Listed below are 11 films that contain indium. Their mean nearest-neighbour distance and surface energy were calculated in UPET with PET-OMat-S.

| crystal | crystal structure | film | mean nearest-neighbour distance (Å) | surface energy (J/m²) |
|---|---|---|---|---|
| InSn(010) | C2/m | 11.3 Å | 3.050 | 0.294 |
| InPd2Sb(100) | Pmma | 5.3 Å | 2.713 | 0.447 |
| Ga2In2Te5S(010) | Cm | 4.2 Å | 2.598 | 0.145 |
| In2TeC(11-20) | R3m | 4.0 Å | 2.309 | 0.347 |
| In2Ir(110) | antifluorite | 11.2 Å | 2.740 | 0.923 |
| Ga2InSb2As(11-20) | P3m1 | 6.5 Å | 2.632 | 0.376 |
| GaIn4Sb3As2(11-20) | R3m | 6.8 Å | 2.703 | 0.352 |
| InCuSeS(010) | Cc | 8.0 Å | 2.358 | 0.349 |
| ScInS2(11-20) | P6_3/mmc | 3.7 Å | 2.599 | 0.360 |
| Al2InAsP2(100) | Imm2 | 4.0 Å | 2.372 | 0.569 |
| In3As2P(100) | I-4m2 | 6.4 Å | 2.623 | 0.513 |

Here, knowing mean nearest-neighbour distance says little about surface energy. Similar mean nearest-neighbour distance, different surface energy: InPd2Sb(100) has 2.713 Å and 0.447 J/m², In2Ir(110) has 2.740 Å and 0.923 J/m².